## Crystals of two elements: elastic constant C33, shear modulus and elastic constant C13

The table lists elastic constant C33, shear modulus and elastic constant C13 for 17 crystals of two elements. All values were calculated with PET-MAD-S 1.6 in UPET.

| crystal | structure | C33 (GPa) | shear modulus (GPa) | C13 (GPa) |
|---|---|---|---|---|
| SrLa | WC type | 33.09 | 9.4 | 4.36 |
| Li2Ag | P6/mmm | 117.38 | 14.8 | 13.75 |
| Pb4P | I4/mmm | 33.94 | 8.4 | 19.66 |
| MgAl | P4/mmm | 105.30 | 36.4 | 31.23 |
| ZrHf5 | P-6m2 | 192.06 | 46.4 | 33.36 |
| SiC | P3m1 | 520.89 | 164.6 | 37.31 |
| YPb2 | P6/mmm | 70.28 | 9.4 | 38.01 |
| Si9Ge5 | R3m | 163.00 | 50.3 | 39.21 |
| Nb3Se4 | P6_3/m | 168.65 | 48.3 | 46.45 |
| SiC | R3m | 504.59 | 172.3 | 54.05 |
| NbMo | CsCl type | 269.92 | 60.9 | 91.35 |
| GaMo2 | P6_3/mmc | 405.88 | 30.0 | 93.66 |
| MgO | wurtzite | 109.87 | 44.1 | 97.53 |
| Hf2Zn | I4/mmm | 136.13 | 44.2 | 101.61 |
| CdO | P4_2/mnm | 160.36 | 11.7 | 105.05 |
| Ta3W4 | R3 | 302.30 | 83.0 | 137.43 |
| ZrO2 | P4_2/mnm | 445.37 | 86.5 | 145.70 |

No crystal in the table exceeds SiC (P3m1) in elastic constant C33, at 520.89 GPa. None falls below SrLa, at 33.09 GPa. Crystals with a higher shear modulus tend to have a higher elastic constant C33. Compare Si9Ge5 with GaMo2. The shear modulus is 50.3 GPa for Si9Ge5 and 30.0 GPa for GaMo2. The elastic constant C33 is 163.00 GPa and 405.88 GPa. So Si9Ge5 has the higher shear modulus and yet the lower elastic constant C33. The 3 crystals that contain silicon have a mean elastic constant C33 of 396.16 GPa. The others average 182.18 GPa.